Computed electron affinity and energy above the bulk of sheets that contain selenium

Below are 12 sheets that contain selenium. Their electron affinity and energy above the bulk come from PBE+D3(BJ) calculations carried out in GPAW 26.7.0.

```json
[
  {"crystal": "GaSe", "form": "4 layers", "electron affinity (eV)": 4.082, "energy above the bulk (J/m²)": 0.304},
  {"crystal": "ZrHf2Se2S4", "form": "2 layers", "electron affinity (eV)": 5.197, "energy above the bulk (J/m²)": 0.419},
  {"crystal": "NbSe2Br2", "form": "single layer", "electron affinity (eV)": 4.144, "energy above the bulk (J/m²)": 0.300},
  {"crystal": "TiSnSe4", "form": "single layer", "electron affinity (eV)": 5.285, "energy above the bulk (J/m²)": 0.422},
  {"crystal": "Ti2SeS3", "form": "single layer", "electron affinity (eV)": 5.852, "energy above the bulk (J/m²)": 0.501},
  {"crystal": "HfSe2", "form": "5 layers", "electron affinity (eV)": 5.099, "energy above the bulk (J/m²)": 0.484},
  {"crystal": "ZrHf2SeS5", "form": "2 layers", "electron affinity (eV)": 5.234, "energy above the bulk (J/m²)": 0.417},
  {"crystal": "ZnSe", "form": "single layer", "electron affinity (eV)": 3.519, "energy above the bulk (J/m²)": 0.383},
  {"crystal": "In3TeSeS", "form": "single layer", "electron affinity (eV)": 4.261, "energy above the bulk (J/m²)": 0.282},
  {"crystal": "ZrSeS", "form": "5 layers", "electron affinity (eV)": 5.276, "energy above the bulk (J/m²)": 0.470},
  {"crystal": "GaIn3Se3S", "form": "single layer", "electron affinity (eV)": 4.370, "energy above the bulk (J/m²)": 0.298},
  {"crystal": "HfPtSe4", "form": "2 layers", "electron affinity (eV)": 4.766, "energy above the bulk (J/m²)": 0.436}
]
```

- Ti2SeS3 has the highest energy above the bulk in the table, 0.501 J/m², and In3TeSeS the lowest, 0.282 J/m².
- The energy above the bulk and the electron affinity tend to rise together: a higher energy above the bulk usually means a larger electron affinity.
- The tendency does not hold for HfSe2 and TiSnSe4. Although HfSe2 has the higher energy above the bulk, 0.484 J/m² compared with 0.422 J/m², its electron affinity of 5.099 eV is smaller than the 5.285 eV of TiSnSe4.
- ZnSe and In3TeSeS also do not follow the rule. Judged by energy above the bulk, ZnSe ranks above In3TeSeS (0.383 J/m² against 0.282 J/m²), whereas its electron affinity is smaller than that of In3TeSeS, at 3.519 eV compared with 4.261 eV.
- Of the crystals listed, 4 contain hafnium. Their mean energy above the bulk is 0.439 J/m², compared with 0.370 J/m² for the others.